Calculated outward shift of the neighbours, maximum shift of a host atom and defect formation energy are given for 19 gallium vacancies, using MACE-MPA-0 as implemented in MACE 0.3.16.

```
crystal,crystal structure,defect,mean outward shift of neighbours (Å),max. shift of a host atom (Å),defect formation energy (eV)
InGaZnO4,R3m,"Ga vacancy, cell of 27 atoms",0.205,0.5,8.1
GaInN2,P3m1,"Ga vacancy (site 3 of 3), cell of 35 atoms",0.383,0.5,6.1
Ga2InN3,P3m1,"Ga vacancy (site 4 of 4), cell of 35 atoms",0.372,0.4,6.0
CaGa2O4,spinel,"Ga vacancy, cell of 27 atoms",0.302,0.4,7.9
Al2Ga3InSb6,P3m1,"Ga vacancy (site 2 of 3), cell of 35 atoms",-0.281,0.4,1.6
Ga3Sb2As,Imm2,"Ga vacancy (next to 1 As and 3 Sb), cell of 29 atoms",-0.293,0.3,1.4
NbVGa6,C2/m,"Ga vacancy (next to 8 Ga, 3 Nb and 1 V), cell of 23 atoms",-0.100,0.3,0.9
AlGa5P2N4,P3m1,"Ga vacancy (site 2 of 5), cell of 35 atoms",0.242,0.3,3.2
AgGaS2,I-42d,"Ga vacancy, cell of 31 atoms",-0.062,0.3,4.2
AlGaAg2S4,I-4,"Ga vacancy, cell of 31 atoms",0.026,0.2,4.3
Ga2In2As3P,R3m,"Ga vacancy (next to 3 As and 1 P), cell of 31 atoms",-0.206,0.2,2.5
Al2Ga2GeO8,C2/m,"Ga vacancy, cell of 25 atoms",0.118,0.2,9.1
AlGa2InO6,R3,"Ga vacancy (site 2 of 2), cell of 39 atoms",0.185,0.2,8.4
GaIn2As3,I-4m2,"Ga vacancy, cell of 29 atoms",-0.173,0.2,2.0
GaIn3As4,P-43m,"Ga vacancy, cell of 31 atoms",-0.177,0.2,1.9
ScGaN2,R-3m,"Ga vacancy, cell of 27 atoms",0.152,0.2,2.2
GaCuSe2,I-42d,"Ga vacancy, cell of 31 atoms",-0.137,0.1,2.2
Nb3Ga2,P4/mbm,"Ga vacancy, cell of 29 atoms",-0.054,0.1,2.8
Al3GaP4,P-43m,"Ga vacancy, cell of 31 atoms",-0.121,0.1,3.1
```

- The data show a tendency for defect formation energy to be higher where outward shift of the neighbours is larger.
- An exception is the Ga vacancy in Ga2InN3, whose outward shift of the neighbours of 0.372 Å exceeds that of the Ga vacancy in Al2Ga2GeO8 (0.118 Å), yet whose defect formation energy (6.0 eV) is lower than that of the Ga vacancy in Al2Ga2GeO8 (9.1 eV).
- The Ga vacancy in NbVGa6 and the Ga vacancy in Ga2In2As3P also deviate from this trend. Although the Ga vacancy in NbVGa6 has the larger outward shift of the neighbours (-0.100 Å against -0.206 Å for the Ga vacancy in Ga2In2As3P), its defect formation energy is lower, at 0.9 eV compared with 2.5 eV.
- Crystals that contain oxygen (4 in total) have a mean defect formation energy of 8.4 eV, against 3.0 eV for the others.
- The highest defect formation energy in the table belongs to the Ga vacancy in Al2Ga2GeO8 (9.1 eV), the lowest to the Ga vacancy in NbVGa6 (0.9 eV).

All defects are neutral, and their energies refer to atoms exchanged with the pure elements.